Here you will find 8 crystals of space group R-3m that contain oxygen with their minimum direct gap, density and lattice parameter a, each value calculated using AM05 as implemented in Quantum ESPRESSO 7.5.

```
crystal    minimum direct gap (eV)  density (g/cm³)  a (Å)
RbLaO2                        3.47              5.4  3.726
LiCoO2                        1.10              5.1  2.816
MgZnO2                        2.85              5.3  3.011
NaAlO2                        4.80              3.5  2.885
Al2CO                         0.59              3.4  3.072
LiAlO2                        6.36              3.4  2.811
Ca2AuBrO2                     2.89              5.5  3.792
AlCuO2                        0.93              5.5  2.809
```

In this table the density and the lattice parameter a show no clear relation to each other. The largest lattice parameter a in the table belongs to Ca2AuBrO2, at 3.792 Å. At the other end, AlCuO2 has the smallest lattice parameter a, at 2.809 Å. If you separate out the 4 crystals that contain aluminium, their mean lattice parameter a comes to 2.894 Å. The remaining crystals have a mean of 3.336 Å.